# Films with (100) faces that contain arsenic: minimum direct gap, ionisation energy and electron affinity

I ran WC calculations in GPAW on 6 films with (100) faces that contain arsenic, and the table below collects their minimum direct gap, ionisation energy and electron affinity. The crystal structures were relaxed beforehand with r2SCAN.

\begin{tabular}{lrrrrr}
\hline
crystal & crystal structure & film & minimum direct gap (eV) & ionisation energy (eV) & electron affinity (eV) \\
\hline
In2AgAsSe2(100) & I-4m2 & 4.3 Å & 0.28 & 4.6 & 4.32 \\
Ga2In3As5(100) & Imm2 & 8.4 Å & 1.07 & 4.9 & 3.84 \\
AlInAsP(100) & Pmn2\_1 & 10.2 Å & 1.08 & 5.3 & 4.27 \\
Ga5As2P3(100) & C2 & 17.5 Å & 1.12 & 4.8 & 3.71 \\
Ga2InAs2P(100) & Imm2 & 8.1 Å & 1.24 & 5.1 & 3.98 \\
Ga5Sb3As2(100) & Imm2 & 4.2 Å & 1.41 & 4.9 & 3.69 \\
\hline
\end{tabular}

The minimum direct gap is largest for Ga5Sb3As2(100) and smallest for In2AgAsSe2(100), at 1.41 eV and 0.28 eV respectively. On the whole, a larger electron affinity mostly comes with a smaller minimum direct gap here. I note an exception in AlInAsP(100) and Ga2In3As5(100). The electron affinity is 4.27 eV for AlInAsP(100) and 3.84 eV for Ga2In3As5(100), and the minimum direct gap is 1.08 eV and 1.07 eV, so the minimum direct gap of AlInAsP(100) is larger.